For this exercise we calculated the band gap and ionisation energy of 10 films with (11-20) faces with r2SCAN, using the unnamed plane-wave code, and collected the results in the table.

```
crystal           crystal structure             film  band gap (eV)  ionisation energy (eV)
Y3AlN4(11-20)                  R-3m            5.0 Å            0.5                    3.07
ScGa3C3(11-20)                P-6m2            8.6 Å            0.6                    4.01
ScInSe2(11-20)                  R3m            7.6 Å            0.9                    4.85
In5Sb2P3(11-20)                 R3m            4.3 Å            1.7                    5.34
SiGe(11-20)                   P-6m2  7.8 Å, H-capped            1.7                    4.91
Si(11-20)                  P6_3/mmc  7.7 Å, H-capped            1.9                    5.06
Cd5TeSeS3(11-20)                R3m            6.4 Å            2.0                    5.86
In3AsP2(11-20)                 P3m1            4.3 Å            2.0                    5.51
Si2GeSn(11-20)                 P3m1  4.0 Å, H-capped            2.8                    5.58
KBrO3(11-20)                    R3m            5.9 Å            5.1                    6.90
```

Crystals with a larger band gap mostly have a higher ionisation energy as well, although this is a tendency rather than a strict rule. Compare Si(11-20) with In5Sb2P3(11-20). Although Si(11-20) has the larger band gap of the two (1.9 eV against 1.7 eV), its ionisation energy of 5.06 eV is lower than the 5.34 eV of In5Sb2P3(11-20). No crystal in the table exceeds KBrO3(11-20) in band gap (5.1 eV), and none falls below Y3AlN4(11-20) (0.5 eV).